Calculated values: formation energy and density of states near the Fermi level of crystals of space group P-6m2

Calculation setup: rev-vdW-DF2, code VASP 6.6.1. The table gives formation energy and density of states near the Fermi level for 11 crystals of space group P-6m2. The mean atomic mass is not a calculated result. It follows directly from the formula.

| crystal | formation energy (eV/atom) | mean atomic mass (u) | DOS within 0.2 eV of the Fermi level (states/eV per atom) |
|---|---|---|---|
| In2B2AsN3 | 0.61 | 46 | 0.3 |
| YTaSe4 | -0.90 | 98 | 1.1 |
| ZrWTe4 | -0.37 | 131 | 0.4 |
| NiBPN | 0.38 | 29 | 0.5 |
| ZrTaTe2Se2 | -0.72 | 114 | 0.8 |
| HfMoTe2S2 | -0.68 | 99 | 0.5 |
| HfWTe4 | -0.32 | 145 | 0.3 |
| MoSnTe4 | -0.07 | 121 | 0.4 |
| In2SbF | -0.68 | 93 | 0.4 |
| TiTaTe2Se2 | -0.68 | 107 | 0.8 |
| TiWTe4 | -0.32 | 124 | 0.3 |

The formation energy of In2B2AsN3 is the highest in the set (0.61 eV/atom), and that of YTaSe4 is the lowest (-0.90 eV/atom). As formation energy goes up, density of states near the Fermi level mostly goes down: entries with a higher formation energy usually show a lower density of states near the Fermi level. NiBPN and ZrWTe4 do not fit the tendency. The formation energy of NiBPN is higher (0.38 eV/atom against -0.37 eV/atom), while its density of states near the Fermi level is higher (0.5 states/eV per atom against 0.4 states/eV per atom).